### Survey of crystals of the NiAs type: lattice parameter c and density

For 10 crystals of the NiAs type, the lattice parameter c and density were calculated with MACE-MPA-0, using MACE 0.3.16. The table collects the results. Mean atomic masses are given by the formula of each crystal and are not results of the calculations.

```
crystal	c (Å)	density (g/cm³)	mean atomic mass (u)
CoS	5.0258	6.1	45
FeAs	5.0315	7.6	65
CoSe	5.1791	7.6	69
CoTe	5.3103	8.8	93
VSe	5.8481	6.0	65
MnS	6.0413	4.3	43
CrGe	7.0859	7.4	62
NbSe	7.1496	8.1	86
LaTe	8.3418	6.4	133
AgPt	9.6732	15.3	151
```

Crystals with a higher mean atomic mass mostly have a higher density as well. Compare LaTe with FeAs: a higher mean atomic mass for LaTe (133 u against 65 u) comes with a lower density (6.4 g/cm³ against 7.6 g/cm³).

Although LaTe has the heavier atoms, it is the less dense of the two. Its atoms take up more room, 34.6 Å³ against 14.3 Å³ for FeAs, and that is the reason. AgPt has the highest density in the table, 15.3 g/cm³, and MnS has the lowest, at 4.3 g/cm³.